Crystals of space group Pmm2: lattice parameter a and Fermi velocity

Values: lattice parameter a and Fermi velocity of 9 crystals of space group Pmm2, obtained from PBE calculations run in SIESTA 5.4.2. The mean atomic mass follows directly from the formula.

| crystal | mean atomic mass (u) | a (Å) | mean Fermi velocity (×10⁵ m/s) |
|---|---|---|---|
| NbCrN2 | 43 | 2.765 | 2.605 |
| InAgAu2 | 154 | 3.479 | 12.315 |
| MnCoNiPd | 70 | 2.683 | 3.047 |
| IrMo3 | 120 | 2.732 | 3.532 |
| ZrHClO | 36 | 3.075 | 2.267 |
| VCrN2 | 33 | 2.623 | 2.451 |
| TaCrN2 | 65 | 2.777 | 2.479 |
| FeNi2Pt | 92 | 2.673 | 2.680 |
| Re3Mo | 164 | 2.784 | 3.976 |

Broadly, mean atomic mass and Fermi velocity rise together, so a higher mean atomic mass usually means a higher Fermi velocity. ZrHClO goes against this: its mean atomic mass is higher than that of VCrN2 (36 u against 33 u), yet its Fermi velocity is lower (2.267 ×10⁵ m/s against 2.451 ×10⁵ m/s). The Fermi velocity shows no steady trend down the group: VCrN2 2.451 ×10⁵ m/s, NbCrN2 2.605 ×10⁵ m/s, TaCrN2 2.479 ×10⁵ m/s. The Fermi velocity ranges from 2.267 ×10⁵ m/s for ZrHClO to 12.315 ×10⁵ m/s for InAgAu2.